Maximum zone-centre phonon frequency without LO shift, lattice parameter a and minimum direct gap for a set of crystals of space group I-42d

This table gives calculated values of the maximum zone-centre phonon frequency without LO shift, lattice parameter a and minimum direct gap for 6 crystals of space group I-42d. The calculations used LDA as implemented in VASP 6.6.1. The mean atomic mass requires no calculation beyond the formula, so it is not a computed result.

```
crystal  mean atomic mass (u)  max. phonon at Γ, no LO shift (cm⁻¹)  a (Å)  minimum direct gap (eV)
CuPN2                   30.63                                 991.2   4.37                      2.1
AuBS2                   67.97                                 629.4   5.24                      1.7
SiS2                    30.74                                 545.3   5.37                      2.7
GeS2                    45.58                                 399.5   5.35                      2.5
MgSiAs2                 50.56                                 393.3   5.88                      1.0
SnS2                    60.94                                 345.8   5.37                      1.4
```

Among these crystals, the maximum zone-centre phonon frequency without LO shift is highest for CuPN2 and lowest for SnS2, at 991.2 cm⁻¹ and 345.8 cm⁻¹ respectively. The lattice parameter a and the maximum zone-centre phonon frequency without LO shift broadly move in opposite directions: where the lattice parameter a is larger, the maximum zone-centre phonon frequency without LO shift is mostly lower. One counterexample is SiS2, whose lattice parameter a of 5.37 Å is larger than that of GeS2 (5.35 Å), although its maximum zone-centre phonon frequency without LO shift, 545.3 cm⁻¹, is higher than the 399.5 cm⁻¹ of GeS2. A steady fall in maximum zone-centre phonon frequency without LO shift is seen in SiS2 545.3 cm⁻¹, GeS2 399.5 cm⁻¹, SnS2 345.8 cm⁻¹, where one element moves down its group and the rest stays unchanged.